# Data set: product of resistivity and mean free path, Drude plasma energy, elastic constant C44 and transverse speed of sound of crystals of three elements

Each row holds one of 11 crystals of three elements, with its product of resistivity and mean free path, Drude plasma energy, elastic constant C44 and transverse speed of sound as calculated by PBEsol in VASP.

| crystal | resistivity × mean free path (×10⁻¹⁶ Ω m²) | Drude plasma energy (eV) | C44 (GPa) | transverse speed of sound (km/s) |
|---|---|---|---|---|
| TlCu2Se2 (I4/mmm) | 20.66 | 3.327 | 19 | 1.57 |
| Y3Zn2Au (P4/mmm) | 15.46 | 3.429 | 44 | 2.19 |
| Y2Sc2O (P4/mmm) | 12.52 | 3.511 | 60 | 3.21 |
| In3NiAg (P3m1) | 16.06 | 5.345 | 38 | 2.00 |
| Hf2TaC3 (I4/mmm) | 12.80 | 5.613 | 196 | 4.03 |
| TaWGe (I4mm) | 8.35 | 5.977 | 60 | 2.31 |
| NbCoRu2 (P4/mmm) | 5.63 | 6.696 | 188 | 3.50 |
| In2Cu2Au (P3m1) | 11.83 | 6.869 | 35 | 1.88 |
| AlCuAg2 (P3m1) | 10.02 | 7.186 | 38 | 2.12 |
| TaW2Mo3 (P4/mmm) | 7.95 | 7.279 | 114 | 3.02 |
| CuAuGe2 (P-3m1) | 8.97 | 7.735 | 37 | 1.71 |

The data show a tendency for the transverse speed of sound to follow the elastic constant C44, so crystals with a higher elastic constant C44 mostly show a higher transverse speed of sound. The tendency does not hold for TaW2Mo3 and Y2Sc2O. Although TaW2Mo3 has a higher elastic constant C44 (114 GPa, against 60 GPa for Y2Sc2O), its transverse speed of sound of 3.02 km/s is lower than the 3.21 km/s of Y2Sc2O. TlCu2Se2 shows the lowest elastic constant C44 (19 GPa), while Hf2TaC3 shows the highest (196 GPa).